All entries in the table below, the Fermi velocity and mean nearest-neighbour distance of 11 crystals of three elements, are results of calculations with LDA performed in GPAW 26.7.0.

| crystal | mean Fermi velocity (×10⁵ m/s) | mean nearest-neighbour distance (Å) |
|---|---|---|
| LiAg2Sn (Heusler) | 12.460 | 2.799 |
| Li2AuAs (Heusler) | 9.362 | 2.641 |
| Li2GaIr (F-43m) | 8.606 | 2.544 |
| WMoC (P3m1) | 6.701 | 2.091 |
| InAuSb2 (P3m1) | 6.660 | 2.665 |
| RuMoGe (P-6m2) | 5.350 | 2.533 |
| HfTaC (R3m) | 4.199 | 2.176 |
| Ru2AsS (Pmm2) | 3.657 | 2.373 |
| In2AsN (P-4m2) | 2.964 | 2.296 |
| CeBC (I4mm) | 2.325 | 1.755 |
| VNiSi (half-Heusler) | 1.528 | 2.327 |

There is a general tendency for the mean nearest-neighbour distance to be larger where the Fermi velocity is higher. The tendency breaks down for WMoC and Ru2AsS: WMoC has the higher Fermi velocity of the two (6.701 ×10⁵ m/s against 3.657 ×10⁵ m/s), yet its mean nearest-neighbour distance (2.091 Å) is smaller than that of Ru2AsS (2.373 Å).